# Table of electron affinity and band gap for films with (11-20) faces

This entry collects 11 films with (11-20) faces. For each one I list the electron affinity and band gap, calculated in SIESTA 5.4.2 at the PBE level. Geometries: relaxed earlier with PBEsol, then kept fixed for these calculations.

| crystal | crystal structure | film | electron affinity (eV) | band gap (eV) |
|---|---|---|---|---|
| AlGa3AsP3(11-20) | R3m | 5.8 Å | 4.933 | 0.3 |
| Ga3As2P(11-20) | P3m1 | 5.9 Å | 4.736 | 0.3 |
| Si2GeSnC2(11-20) | P3m1 | 7.0 Å | 4.158 | 0.0 |
| BiSb(11-20) | R3m | 6.7 Å | 4.142 | 0.3 |
| Al2GaP2N(11-20) | P3m1 | 7.3 Å | 4.034 | 1.5 |
| InAlN2(11-20) | P3m1 | 9.9 Å | 4.032 | 1.1 |
| Zn3Hg2SeS4(11-20) | R3m | 7.9 Å | 4.026 | 1.9 |
| AlGa2Sb2P(11-20) | P3m1 | 8.4 Å | 3.903 | 0.8 |
| Ga2SbP(11-20) | P3m1 | 8.1 Å | 3.679 | 1.1 |
| CdHg2Te3(11-20) | P3m1 | 4.6 Å | 3.274 | 1.9 |
| AlN(11-20) | wurtzite | 6.2 Å | 2.918 | 2.9 |

The electron affinity runs from 2.918 eV for AlN(11-20) up to 4.933 eV for AlGa3AsP3(11-20). Crystals with a larger electron affinity mostly have a smaller band gap, though not in every case. I note Al2GaP2N(11-20) as an exception. Against AlGa2Sb2P(11-20), it has the larger electron affinity (4.034 eV against 3.903 eV), while its band gap is larger (1.5 eV against 0.8 eV). AlGa3AsP3(11-20) and Si2GeSnC2(11-20) likewise do not fit. I get a larger electron affinity for AlGa3AsP3(11-20) (4.933 eV) than for Si2GeSnC2(11-20) (4.158 eV), and still the band gap of AlGa3AsP3(11-20) (0.3 eV) is larger than that of Si2GeSnC2(11-20) (0.0 eV).